SIESTA was used to calculate the Fermi velocity, lattice parameter c and volume per atom of 11 crystals of the NiAs type with LDA, and the results were entered in the table.

| crystal | mean Fermi velocity (×10⁵ m/s) | c (Å) | volume per atom (Å³) |
|---|---|---|---|
| BS | 10.7 | 5.37 | 10.406 |
| NbC | 4.3 | 5.29 | 10.871 |
| PtSi | 8.7 | 5.26 | 15.521 |
| PtGe | 7.8 | 5.34 | 16.787 |
| PtSn | 9.9 | 5.40 | 19.812 |
| PtPb | 8.0 | 5.43 | 21.667 |
| SbS | 9.1 | 7.95 | 21.795 |
| LiBi | 6.6 | 5.32 | 22.285 |
| SnSe | 6.5 | 7.49 | 26.608 |
| InTe | 8.5 | 7.53 | 29.262 |
| InBi | 8.5 | 7.83 | 29.505 |

Crystals with a larger volume per atom tended to have a larger lattice parameter c as well. The tendency did not hold for LiBi and PtSn. With a larger volume per atom (22.285 Å³ against 19.812 Å³), LiBi nevertheless had the smaller lattice parameter c of the two (5.32 Å against 5.40 Å). The volume per atom ranged from 10.406 Å³ for BS to 29.505 Å³ for InBi.